### Maximum atomic spin moment and gap between filled and empty levels, point defects in crystals that contain oxygen

Listed here are 11 point defects in crystals that contain oxygen and their maximum atomic spin moment and gap between filled and empty levels, each value calculated by VASP 6.6.1 with PBE+D3. All structures had been relaxed with PBEsol before these calculations.

```
crystal    crystal structure                                      defect  max. spin moment of an atom (μB)  gap between filled and empty levels (eV)
ZnO                 wurtzite                   N-doped, cell of 36 atoms                               0.2                                     0.000
Ba2CuClO2               R-3m                Cu vacancy, cell of 23 atoms                               0.1                                     0.000
ZnCdO2                   R3m                Cd vacancy, cell of 27 atoms                               0.3                                     0.000
ZnIn4CdO8              F-43m                In vacancy, cell of 27 atoms                               0.4                                     0.000
KCu3O2                  R-3m                Cu vacancy, cell of 23 atoms                               0.1                                     0.000
SiO2                  P3_221                  Al-doped, cell of 54 atoms                               0.2                                     0.049
Al4SnO8                 C2/m  Al vacancy (4-fold site), cell of 38 atoms                               0.4                                     0.091
Si2GeO6                   C2                Ge vacancy, cell of 35 atoms                               0.7                                     0.329
CdSeO3                  Pnma                                     4.17% N                               0.5                                     0.624
Si3GeO8                   C2  Si vacancy (site 2 of 2), cell of 47 atoms                               0.7                                     0.672
CdSO4                 Pmn2_1                   N-doped, cell of 24 atoms                               0.5                                     0.681
```

Crystals with a larger gap between filled and empty levels mostly have a larger maximum atomic spin moment, with some exceptions. Compare Al-doped SiO2 and the In vacancy in ZnIn4CdO8. Al-doped SiO2 has a larger gap between filled and empty levels (0.049 eV vs 0.000 eV), but its maximum atomic spin moment is smaller: 0.2 μB vs 0.4 μB. Gap between filled and empty levels averages 0.000 eV over the 3 crystals that contain zinc and 0.306 eV over the remaining ones.